The following table collects calculated mean nearest-neighbour distance, density of states near the Fermi level and work function for 10 films with (110) faces. We obtain them with PBEsol in GPAW 26.7.0.

| crystal | crystal structure | film | mean nearest-neighbour distance (Å) | DOS within 0.2 eV of the Fermi level (states/eV per atom) | work function (eV) |
|---|---|---|---|---|---|
| Pd(110) | fcc | 6.8 Å | 2.662 | 2.25 | 4.8 |
| Mo(110) | bcc | 4.4 Å | 2.536 | 1.06 | 4.5 |
| AlWAs(110) | I4mm | 7.0 Å | 2.590 | 0.71 | 4.2 |
| Li2ScAg2(110) | C2/m | 6.9 Å | 2.687 | 0.71 | 2.9 |
| Li(110) | fcc | 9.2 Å | 3.035 | 0.58 | 3.1 |
| MoC(110) | zinc blende | 11.5 Å | 1.980 | 0.55 | 4.9 |
| ScAl(110) | CsCl type | 21.3 Å | 2.889 | 0.51 | 3.7 |
| Li3Cd(110) | Fm-3m | 11.6 Å | 2.781 | 0.49 | 3.4 |
| ScTaGe4(110) | F222 | 6.6 Å | 2.556 | 0.45 | 4.5 |
| LiInAgPd(110) | F-43m | 4.5 Å | 2.706 | 0.31 | 4.1 |

The mean nearest-neighbour distance ranges from 1.980 Å for MoC(110) to 3.035 Å for Li(110). As a rule, the mean nearest-neighbour distance is smaller where the work function is larger. Compare ScAl(110) with Li2ScAg2(110): the work function is 3.7 eV for ScAl(110) and 2.9 eV for Li2ScAg2(110), while the mean nearest-neighbour distance is 2.889 Å and 2.687 Å. So the crystal with the larger work function here has the larger mean nearest-neighbour distance.